# Computed substitution energy and gap between filled and empty levels of point defects in crystals that contain lithium

Here you will find calculated values of the substitution energy and gap between filled and empty levels for 10 point defects in crystals that contain lithium. The calculations were done with PBEsol in VASP.

```
crystal	crystal structure	defect	substitution energy (eV)	gap between filled and empty levels (eV)
Li3TaO4	C2/c	Se-doped, cell of 32 atoms	4.91	2.6
NaLiAl2O4	C2/m	Ag-doped, cell of 32 atoms	3.62	3.2
Cs2LiIrC6N6	Fm-3m	Rb-doped, cell of 32 atoms	0.32	5.2
Li3BN2	I4_1/amd	C-doped, cell of 24 atoms	4.19	0.1
Li3SbS3	R-3	Zn-doped, cell of 28 atoms	0.22	0.0
LiH2BrO	Cmcm	I-doped, cell of 40 atoms	0.65	4.0
NaLiCrO4	Cmcm	V-doped, cell of 28 atoms	0.33	0.0
LiIO3	P6_3	W-doped, cell of 30 atoms	-3.76	0.0
Li2TiSiO5	P4/nmm	Zr-doped, cell of 36 atoms	-0.44	3.3
LiF	wurtzite	S-doped, cell of 36 atoms	6.49	0.0
```

Knowing the substitution energy of a crystal in this set does not tell you much about its gap between filled and empty levels. S-doped LiF has the highest substitution energy in this set, 6.49 eV, while W-doped LiIO3 has the lowest, -3.76 eV.